Here we look at 11 tellurium vacancies. For each of them the table gives the outward shift of the neighbours and maximum shift of a host atom, calculated with SevenNet-0+D3(BJ) in SevenNet 0.13.0.

<table>
<tr><th>crystal</th><th>crystal structure</th><th>defect</th><th>mean outward shift of neighbours (Å)</th><th>max. shift of a host atom (Å)</th></tr>
<tr><td>WMoTeS3</td><td>P3m1</td><td>Te vacancy, cell of 23 atoms</td><td>-0.020</td><td>0.092</td></tr>
<tr><td>Sb2Te3</td><td>R-3m</td><td>Te vacancy (6-fold site), cell of 34 atoms</td><td>-0.045</td><td>0.123</td></tr>
<tr><td>Bi2Te3</td><td>R-3m</td><td>Te vacancy (3-fold site), cell of 34 atoms</td><td>0.124</td><td>0.125</td></tr>
<tr><td>Bi3SbTe6</td><td>R3m</td><td>Te vacancy (site 2 of 6), cell of 29 atoms</td><td>-0.081</td><td>0.136</td></tr>
<tr><td>W4Te3S5</td><td>Pm</td><td>Te vacancy (site 1 of 3), cell of 23 atoms</td><td>-0.002</td><td>0.199</td></tr>
<tr><td>Bi3SbTe4Se2</td><td>–</td><td>Te vacancy (next to 1 Bi and 2 Sb), sheet, cell of 19 atoms</td><td>0.009</td><td>0.207</td></tr>
<tr><td>BiTe</td><td>P-3m1</td><td>Te vacancy (site 2 of 3), cell of 35 atoms</td><td>-0.232</td><td>0.251</td></tr>
<tr><td>Ga2TeSe</td><td>P-3m1</td><td>Te vacancy, cell of 31 atoms</td><td>-0.309</td><td>0.324</td></tr>
<tr><td>InTe</td><td>P-6m2</td><td>Te vacancy (site 1 of 2), cell of 31 atoms</td><td>-0.500</td><td>0.520</td></tr>
<tr><td>AlGa2Te3</td><td>C2/m</td><td>Te vacancy (next to 3 Ga), cell of 35 atoms</td><td>-0.492</td><td>0.604</td></tr>
<tr><td>MgTe</td><td>wurtzite</td><td>Te vacancy, cell of 35 atoms</td><td>-0.769</td><td>0.796</td></tr>
</table>

If we compare the maximum shift of a host atom with the outward shift of the neighbours, we see a general tendency for a larger maximum shift of a host atom to come with a smaller outward shift of the neighbours. The Te vacancy in Bi3SbTe4Se2 and the Te vacancy in Sb2Te3 are one example that goes against this tendency. The Te vacancy in Bi3SbTe4Se2 has the larger maximum shift of a host atom (0.207 Å against 0.123 Å), but its outward shift of the neighbours is larger: 0.009 Å against -0.045 Å. Among the crystals in the table, the Te vacancy in Bi2Te3 has the largest outward shift of the neighbours (0.124 Å), and the Te vacancy in MgTe has the smallest outward shift of the neighbours (-0.769 Å). On average, the outward shift of the neighbours is -0.045 Å for the 4 crystals that contain bismuth and -0.305 Å for the rest.